**Mean nearest-neighbour distance, surface energy and band gap of films with (100) faces that contain tin**

For 11 films with (100) faces that contain tin, the mean nearest-neighbour distance, surface energy and band gap were calculated with PBE using Quantum ESPRESSO 7.5, and the results are given below.

| crystal | crystal structure | film | mean nearest-neighbour distance (Å) | surface energy (J/m²) | band gap (eV) |
|---|---|---|---|---|---|
| Sn(100) | I4_1/amd | 14.8 Å | 3.029 | 0.4 | 0.0 |
| Y2AlGe2Sn(100) | C2/m | 5.2 Å | 2.945 | 1.0 | 0.0 |
| PdPtSn8(100) | C222 | 13.1 Å | 2.747 | 0.7 | 0.0 |
| InSn2(100) | P2_1 | 8.9 Å | 3.105 | 0.3 | 0.0 |
| HfSnO4(100) | P-42_1m | 7.3 Å | 2.020 | 1.2 | 2.3 |
| SnP(100) | I4mm | 5.8 Å | 2.601 | 0.6 | 0.0 |
| SnO2(100) | rutile | 9.7 Å | 2.057 | 1.1 | 1.4 |
| SnSiO4(100) | I-4 | 8.0 Å | 1.690 | 0.4 | 3.0 |
| CuAgAu2Sn2(100) | Immm | 6.0 Å | 2.729 | 0.7 | 0.0 |
| SrSnN2(100) | P4/nmm | 6.0 Å | 2.193 | 0.9 | 0.0 |
| TiSnO4(100) | Cmmm | 10.0 Å | 1.954 | 1.0 | 1.0 |

InSn2(100) had the largest mean nearest-neighbour distance in the table (3.105 Å), and SnSiO4(100) had the smallest mean nearest-neighbour distance (1.690 Å). Band gap and mean nearest-neighbour distance tended to move in opposite directions: where the band gap was larger, the mean nearest-neighbour distance was mostly smaller. HfSnO4(100) was an exception when compared with TiSnO4(100). Its band gap was larger, 2.3 eV against 1.0 eV, and yet its mean nearest-neighbour distance was larger, 2.020 Å against 1.954 Å.